Computed volume per atom, maximum atomic spin moment and density of crystals of space group Pm

Below you will find volume per atom, maximum atomic spin moment and density of 7 crystals of space group Pm. The numbers come from PBEsol calculations run in the unnamed code. The mean atomic mass column is worked out from the formula and is not an output of the calculations.

| crystal | mean atomic mass (u) | volume per atom (Å³) | max. spin moment of an atom (μB) | density (g/cm³) |
|---|---|---|---|---|
| HfTi2TaO8 | 48.6 | 11.3 | 0.3 | 7.16 |
| MnNiB2P2 | 32.9 | 10.6 | 1.5 | 5.16 |
| CoHg3O4 | 90.6 | 15.6 | 1.6 | 9.67 |
| CoNiCu4Ag2 | 73.4 | 12.6 | 1.7 | 9.69 |
| Co10NiPt5 | 101.5 | 12.1 | 1.8 | 13.98 |
| Fe7Ni3Rh4 | 69.9 | 11.8 | 2.6 | 9.85 |
| Mn2FeCo2Ni7 | 57.9 | 10.6 | 2.8 | 9.03 |

In most cases a higher mean atomic mass goes along with a higher density. CoHg3O4 and Fe7Ni3Rh4 are a case where it does not hold. CoHg3O4 has 90.6 u for mean atomic mass and Fe7Ni3Rh4 has 69.9 u, yet the density of CoHg3O4 is lower, at 9.67 g/cm³ against 9.85 g/cm³. Density follows directly from two numbers, the mean atomic mass and the volume per atom. Mass in u divided by volume in Å³, times 1.6605, gives g/cm³.